# Fluorine-doped crystals that contain oxygen compared by change in volume per atom and maximum gap near the Fermi level

Below are 15 fluorine-doped crystals that contain oxygen. Their change in volume per atom and maximum gap near the Fermi level were calculated using r2SCAN as implemented in the unnamed plane-wave code.

```
crystal     crystal structure                                                              defect  change in volume (%)  max. gap near the Fermi level (eV)
MgCr2O4              I4_1/amd                                           F-doped, cell of 28 atoms                   1.7                                 1.5
NaLiNb2O6                  R3                                           F-doped, cell of 40 atoms                   0.5                                 3.1
WMoO6                  P4/nmm                                           F-doped, cell of 32 atoms                  -1.1                                 0.5
La2O3                  P6/mmm                                           F-doped, cell of 30 atoms                   0.2                                 2.0
Ga2O3                    Ia-3                                           F-doped, cell of 40 atoms                   2.0                                 2.9
Sc2O3                    C2/m                                           F-doped, cell of 30 atoms                   0.4                                 4.2
Nb2Cu3O8                  P-1                                           F-doped, cell of 26 atoms                   0.9                                 1.2
Ta2O5                    Cmmm  F-doped, +1.5% biaxial strain in the (001) plane, cell of 28 atoms                  -0.2                                 2.8
Ba2LaTaO6                 R-3                                           F-doped, cell of 30 atoms                   0.8                                 4.3
SiO2                   rutile    F-doped, +1% biaxial strain in the (001) plane, cell of 24 atoms                   2.0                                 5.1
SiGeO4                   Cmmm                                           F-doped, cell of 24 atoms                   3.9                                 3.0
Li2MnO3                  C2/m                                           F-doped, cell of 36 atoms                   1.6                                 1.1
MnIn2O4                spinel                                           F-doped, cell of 28 atoms                   2.0                                 0.7
KNbO3                    P4mm                                           F-doped, cell of 40 atoms                  -0.4                                 2.0
La2Lu2Y2O9               P3m1                                           F-doped, cell of 45 atoms                   0.4                                 2.7
```

The change in volume per atom and the maximum gap near the Fermi level do not appear to be related here in any clear way. At the top end, F-doped SiGeO4 reaches a change in volume per atom of 3.9 %, and at the bottom end F-doped WMoO6 has -1.1 %.